Below are the calculated density, minimum direct gap and mean nearest-neighbour distance of 8 crystals of space group Pmn2_1. All values come from PBEsol calculations in VASP 6.6.1.

```
crystal,density (g/cm³),minimum direct gap (eV),mean nearest-neighbour distance (Å)
YHO2,4.50,5.1,1.46
GaBPN,4.49,1.5,1.76
YTi2CuO6,5.26,0.8,1.92
TaBiO4,9.00,2.7,2.05
AlBP2,2.67,0.5,2.07
MgZn2S3,3.43,2.3,2.34
ZnAg2SnS4,4.93,0.3,2.37
AlCuTe2,5.30,0.2,2.55
```

- Crystals with a larger minimum direct gap mostly have a smaller mean nearest-neighbour distance.
- TaBiO4 and GaBPN run against this tendency. The minimum direct gap is 2.7 eV for TaBiO4 and 1.5 eV for GaBPN, but the mean nearest-neighbour distance of TaBiO4, 2.05 Å, is larger than that of GaBPN, 1.76 Å.
- The comparison of MgZn2S3 with YTi2CuO6 likewise departs from the trend: with a larger minimum direct gap of 2.3 eV against 0.8 eV, MgZn2S3 still has a larger mean nearest-neighbour distance, 2.34 Å compared with 1.92 Å.
- The mean nearest-neighbour distance ranges from 1.46 Å for YHO2 to 2.55 Å for AlCuTe2.